Films that contain gallium: ionisation energy, electron affinity and minimum direct gap

Here we report the ionisation energy, electron affinity and minimum direct gap for 9 films that contain gallium, all calculated with PBEsol using GPAW.

| crystal | crystal structure | film | ionisation energy (eV) | electron affinity (eV) | minimum direct gap (eV) |
|---|---|---|---|---|---|
| GaP(11-20) | wurtzite | 7.7 Å | 5.531 | 3.79 | 1.903 |
| GaInAs2(11-20) | R3m | 10.4 Å | 4.924 | 4.19 | 0.824 |
| GaInAsN(11-20) | P3m1 | 7.5 Å | 5.076 | 4.47 | 0.612 |
| Li2Ga2TeS3(11-20) | – | 8 Å, Te at the surface | 5.618 | 3.99 | 1.625 |
| Ga3In2As5(100) | C2 | 9.2 Å | 4.685 | 4.00 | 0.809 |
| VGaC2(11-20) | P6_3mc | 8.3 Å | 4.535 | 4.14 | 0.475 |
| Ga3InP4(010) | Cm | 3.9 Å | 5.490 | 3.64 | 2.138 |
| AlGa2BAs4(11-20) | P3m1 | 7.7 Å | 5.160 | 4.05 | 1.309 |
| Li2Ga2SeS3(11-20) | – | 8 Å, Se at the surface | 5.830 | 3.94 | 1.892 |

As a rule, though not without exceptions, the electron affinity is smaller where the minimum direct gap is larger. GaInAs2(11-20) and Ga3In2As5(100) run against this tendency: GaInAs2(11-20) has the larger minimum direct gap (0.824 eV against 0.809 eV), yet its electron affinity is larger (4.19 eV against 4.00 eV).

The mean minimum direct gap is 0.888 eV among the 4 crystals that contain arsenic and 1.607 eV among the others. The minimum direct gap ranges from 0.475 eV for VGaC2(11-20) to 2.138 eV for Ga3InP4(010).